What follows is a table of birefringence, refractive index and volume per atom for 7 crystals that contain lead, computed with LDA in VASP. As with any calculation of this kind, it is not clear from these results whether all of these crystals can be made. Some have never been made.

```
crystal                    birefringence, extraordinary less ordinary index  long-wavelength refractive index  volume per atom (Å³)
PbClF (half-Heusler)                                                  0.000                              2.06                21.919
Ca2ZrPbO6 (P4/mmm)                                                   −0.021                              2.19                13.881
BaHf2PbO6 (I4mm)                                                     −0.027                              2.33                13.852
BaSn2PbO6 (P4/mmm)                                                   −0.022                              2.30                13.490
ZrTiPb2O6 (I4mm)                                                     −0.057                              2.64                12.977
TiSnPb2O6 (I4/m)                                                      0.011                              2.67                12.424
SiPbO3 (cubic perovskite)                                             0.000                              2.43                 9.968
```

The largest volume per atom in the table belongs to PbClF at 21.919 Å³, and the smallest to SiPbO3 at 9.968 Å³. In general, a higher refractive index goes with a smaller volume per atom in this table. Compare BaHf2PbO6 with BaSn2PbO6: BaHf2PbO6 has the higher refractive index, 2.33 against 2.30, while its volume per atom of 13.852 Å³ is larger than the 13.490 Å³ of BaSn2PbO6.